**Calculated density and elastic constant C12 of crystals of space group I4mm**

This table contains calculated density and elastic constant C12 for 11 crystals of space group I4mm. Method: r2SCAN. Code: the unnamed code. The column of mean atomic mass is obtained directly from the composition.

```
crystal,density (g/cm³),mean atomic mass (u),C12 (GPa)
ScIrSi3,6.59,64.3,93.17
Ca4BiSbO,4.61,72.4,25.82
WSiGe,11.07,94.9,122.95
KNa2AgO2,3.43,37.5,13.53
KNa2CuO2,2.98,30.1,15.15
KNa2AuO2,4.79,52.3,16.74
HfTi2C2N,8.02,52.0,131.40
Ca4BiPO,4.05,59.5,29.88
Ca4BiAsO,4.39,65.7,28.21
Ti2V2Si4As3P,5.32,47.1,36.47
TiWGe,10.90,101.4,137.93
```

The table shows a broad positive relation between elastic constant C12 and density: a higher elastic constant C12 usually accompanies a higher density. The trend does not hold for Ca4BiPO relative to KNa2AuO2: elastic constant C12 29.88 GPa against 16.74 GPa, density 4.05 g/cm³ against 4.79 g/cm³. The crystal with the higher elastic constant C12 thus has the lower density.